These are my MACE-MPA-0 results from MACE for 12 crystals of four elements, listing the Debye temperature, density and Poisson's ratio of each.

\begin{tabular}{lrrr}
\hline
crystal & elastic Debye temperature (K) & density (g/cm³) & Poisson's ratio \\
\hline
TaNb2VO8 (Cmmm) & 524 & 6.293 & 0.3238 \\
Ba2TiRuO6 (C2/m) & 441 & 6.272 & 0.3019 \\
Zr2FeCuO6 (R3) & 439 & 5.422 & 0.3533 \\
Ba2TiPbO6 (P4mm) & 396 & 6.905 & 0.2622 \\
Y2ScCu3O6 (C2/m) & 390 & 4.717 & 0.3514 \\
Hf3Rh3SiGe2 (P-6) & 342 & 11.409 & 0.3125 \\
Y2CuAgO4 (P-3m1) & 326 & 5.183 & 0.3626 \\
ZnSnAsP (I2\_12\_12\_1) & 278 & 4.877 & 0.3106 \\
Li4H3IO3 (P2\_1/m) & 264 & 2.155 & 0.3164 \\
NiAu2PtSi4 (Pm) & 215 & 9.526 & 0.3758 \\
ZnPbBi2O6 (R3) & 210 & 8.898 & 0.3779 \\
CuAuSn6Bi2 (C2) & 106 & 8.684 & 0.4220 \\
\hline
\end{tabular}

Of all the entries, Hf3Rh3SiGe2 comes out with the highest density (11.409 g/cm³), while the lowest density belongs to Li4H3IO3 (2.155 g/cm³). As far as I can tell, the density doesn't follow the Poisson's ratio here, in either direction.

I get a mean density of 5.731 g/cm³ for the 8 crystals that contain oxygen and 8.624 g/cm³ for all others. I find almost equal Poisson's ratio values for Hf3Rh3SiGe2 and ZnSnAsP, 0.3125 and 0.3106, but a clear gap in the density, 11.409 g/cm³ against 4.877 g/cm³.